# Computed values for crystals that contain oxygen: densities

With PBE in VASP, the densities were calculated for 12 crystals that contain oxygen. The results are listed in the table. No calculation gives the mean atomic mass. It is read from the formula.

| crystal | density (g/cm³) | mean atomic mass (u) |
|---|---|---|
| Ho2O (I4/mmm) | 7.8 | 115.3 |
| In3O (P3m1) | 6.6 | 90.1 |
| PbO2 (P4_2/nmc) | 9.7 | 79.7 |
| SrHf2O5 (Cmcm) | 7.0 | 65.6 |
| TlO3 (P6_3/mmc) | 9.0 | 63.1 |
| PbTiO3 (cubic perovskite) | 8.1 | 60.6 |
| SrO (WC type) | 4.9 | 51.8 |
| As3O2 (R32) | 5.5 | 51.4 |
| FeO (I4/mmm) | 6.0 | 35.9 |
| Mg3Zn2O5 (I4/mmm) | 4.8 | 28.4 |
| MgO (P4_132) | 1.7 | 20.2 |
| HO (P4_12_12) | 1.7 | 8.5 |

Crystals with a higher density mostly have a higher mean atomic mass as well. This is a tendency, not a strict rule. One exception is TlO3 compared with In3O: TlO3 has the higher density of the two (9.0 g/cm³ against 6.6 g/cm³), yet its mean atomic mass is lower (63.1 u against 90.1 u). Why is In3O less dense than TlO3 despite heavier atoms? The volume per atom is 22.72 Å³ for In3O and 11.67 Å³ for TlO3. Density equals the mean atomic mass divided by this volume, so the larger volume of In3O explains the result. The tendency is likewise broken by PbO2 and Ho2O. For PbO2, a density of 9.7 g/cm³ is obtained. For Ho2O, 7.8 g/cm³ is obtained. So PbO2 has the higher density. Its mean atomic mass of 79.7 u is still lower than that of Ho2O (115.3 u). The lower density of Ho2O is explained by volume per atom alone. Each atom of Ho2O takes up 24.53 Å³, while each atom of PbO2 takes up 13.70 Å³. This outweighs the higher atomic mass of Ho2O, since density is mean atomic mass over volume per atom.